Here are 12 crystals of space group R3m, and for each one we've got the transverse speed of sound, minimum optical phonon frequency and elastic constant C33, computed with PET-OMAD-S using UPET 0.3.1.

| crystal | transverse speed of sound (km/s) | min. optical phonon at Γ (cm⁻¹) | C33 (GPa) |
|---|---|---|---|
| Ge2SnPb2 | 1.29 | 10 | 64.77 |
| Ge4SnPb4C | 1.57 | 19 | 87.01 |
| Cd4Te2SeS | 1.63 | 25 | 76.86 |
| Ge7Sn3 | 2.25 | 32 | 102.47 |
| Cd2SnPb2S5 | 1.95 | 39 | 90.35 |
| ZnHgS2 | 1.91 | 40 | 120.30 |
| Zn2TeSe | 2.10 | 43 | 100.04 |
| InBAs2 | 2.39 | 59 | 178.65 |
| Si3Ge | 3.90 | 84 | 162.58 |
| Hf3CN | 2.79 | 87 | 329.39 |
| Si4SnC5 | 5.80 | 98 | 475.33 |
| NbVPC | 3.84 | 208 | 318.05 |

The range of transverse speed of sound runs from 1.29 km/s for Ge2SnPb2 up to 5.80 km/s for Si4SnC5. Roughly speaking, crystals with a higher minimum optical phonon frequency tend to have a higher transverse speed of sound too. ZnHgS2 and Ge7Sn3 don't follow the trend. The minimum optical phonon frequency of ZnHgS2 is 40 cm⁻¹, that of Ge7Sn3 32 cm⁻¹, yet ZnHgS2 has the lower transverse speed of sound: 1.91 km/s against 2.25 km/s.